Table of elastic constant C11, maximum zone-centre phonon frequency without LO shift and longitudinal speed of sound for crystals that contain phosphorus

Below are elastic constant C11, maximum zone-centre phonon frequency without LO shift and longitudinal speed of sound for 9 crystals that contain phosphorus. They come from calculations with MACE-MPA-0, carried out in MACE 0.3.16.

```
crystal	structure	C11 (GPa)	max. phonon at Γ, no LO shift (cm⁻¹)	longitudinal speed of sound (km/s)
YOs4P12	Im-3	371.58	430	6.6
BP	wurtzite	298.34	510	9.8
Ta2P3	P-6m2	201.51	396	5.1
Nb2Cd3P4	P-43m	121.26	280	4.7
In5As2P2N	R3m	102.58	510	4.3
CuSnP2	I-42d	80.06	277	4.5
In8Sb3As3P2	P3m1	73.88	315	3.8
Ba4BiPO	I4mm	56.36	269	3.2
Cu3PO4F3	R3	44.15	925	3.7
```

Of all entries, BP shows the highest longitudinal speed of sound (9.8 km/s) and Ba4BiPO the lowest (3.2 km/s). In most pairs of crystals, the one with the higher elastic constant C11 also has the higher longitudinal speed of sound. For YOs4P12 and BP the order is different: YOs4P12 has the higher elastic constant C11 (371.58 GPa versus 298.34 GPa), while its longitudinal speed of sound (6.6 km/s) is lower than that of BP (9.8 km/s).

It should be kept in mind that calculations like these do not show which of the crystals can be made. Some have so far been described only on paper.